Minimum direct gap, lattice parameter b, lattice parameter c and mean nearest-neighbour distance were calculated for 6 crystals of space group P-1 that contain arsenic with r2SCAN in VASP and are collected below. Caveat: some of these crystals exist only on paper, and calculations of this kind do not show which of them can be made.

```
crystal         minimum direct gap (eV)  b (Å)  c (Å)  mean nearest-neighbour distance (Å)
PdPtAs4                           0.810  4.775   6.20                                 2.43
Li3AlMo2As2O14                    3.309  5.424   9.44                                 1.78
Li3GaMo2As2O14                    3.345  5.450   9.54                                 1.78
Li3InMo2As2O14                    3.321  5.494   9.87                                 1.79
Zr7As4O8                          0.772  6.863   7.97                                 2.21
NaAs3H2O9                         3.660  7.554   7.86                                 1.56
```

In most rows a larger minimum direct gap goes with a smaller mean nearest-neighbour distance. Counterexample: minimum direct gap of PdPtAs4 is larger than that of Zr7As4O8 (0.810 eV, 0.772 eV), yet the mean nearest-neighbour distance of PdPtAs4 is larger (2.43 Å, 2.21 Å).